Maximum zone-centre phonon frequency without LO shift, Poisson's ratio and elastic constant C11 of crystals of space group P-43m

This page collects calculated maximum zone-centre phonon frequency without LO shift, Poisson's ratio and elastic constant C11 for 6 crystals of space group P-43m. The calculations were carried out in MACE at the MACE-MPA-0 level. Unlike the other columns, the mean atomic mass follows directly from the formula.

| crystal | max. phonon at Γ, no LO shift (cm⁻¹) | mean atomic mass (u) | Poisson's ratio | C11 (GPa) |
|---|---|---|---|---|
| Hg3Sb2P4 | 203.2 | 107.69 | 0.408 | 61 |
| GeSn3Pb4 | 143.6 | 157.19 | 0.371 | 37 |
| Ga3In5Ni4 | 211.3 | 84.84 | 0.335 | 120 |
| Zr4CoIr3Sb4 | 221.0 | 123.96 | 0.317 | 263 |
| SiGe7 | 340.5 | 67.06 | 0.259 | 116 |
| Mg4VN4 | 577.9 | 22.69 | 0.245 | 249 |

Crystals with a higher Poisson's ratio tend to have a lower maximum zone-centre phonon frequency without LO shift. This does not hold for every pair. Hg3Sb2P4 has a higher Poisson's ratio than GeSn3Pb4 (0.408 against 0.371), but a higher maximum zone-centre phonon frequency without LO shift (203.2 cm⁻¹ against 143.6 cm⁻¹). The Poisson's ratio of Hg3Sb2P4, 0.408, is the highest value in the table. At the other end, 0.245 is obtained for Mg4VN4.